## Reading a table of crystals that contain lithium: volumes per atom

Consider the following 15 crystals that contain lithium. Their volumes per atom were calculated using VASP at the PBEsol level, and the results are given in the table. The mean atomic mass column is obtained from the formula alone, not from the computed results.

```
crystal            structure  volume per atom (Å³)  mean atomic mass (u)
LiAu               CsCl type                 14.26                101.95
LiBiSe2               P4/nmm                 24.69                 93.47
LiTlSe2                P-4m2                 26.59                 92.32
Li2ZnSiSe4               I-4                 22.41                 52.90
LiCu2Cl3                Cmmm                 19.27                 40.06
Li3SI                  Pm-3m                 20.50                 35.96
LiTcO3      cubic perovskite                 10.89                 30.39
Li3TeH                 Pm-3m                 14.27                 29.89
LiNbO3                   R-3                 10.99                 29.57
LiNbO3      cubic perovskite                 12.07                 29.57
CaLiF3      cubic perovskite                 10.08                 20.80
Li3HSe                 Pm-3m                 11.89                 20.16
LiF                 P6_3/mmc                  9.38                 12.97
Li4SO                   R-3m                 11.40                 12.64
Li3H3N2                 R-3m                  5.83                  6.48
```

Looking down the volume per atom column, the values run from 5.83 Å³ for Li3H3N2 up to 26.59 Å³ for LiTlSe2. The volume per atom and the mean atomic mass broadly rise together: the crystals with a larger volume per atom are, for the most part, those with a higher mean atomic mass. Compare Li2ZnSiSe4 with LiAu. The volume per atom of Li2ZnSiSe4 is larger (22.41 Å³ against 14.26 Å³), while its mean atomic mass is lower (52.90 u against 101.95 u). Comparing Li3HSe with LiTcO3 gives another exception. Although Li3HSe has the larger volume per atom, at 11.89 Å³ against 10.89 Å³, its mean atomic mass of 20.16 u is lower than the 30.39 u found for LiTcO3. The volume per atom hardly distinguishes LiAu (14.26 Å³) from Li3TeH (14.27 Å³), yet their mean atomic masses differ markedly, at 101.95 u and 29.89 u.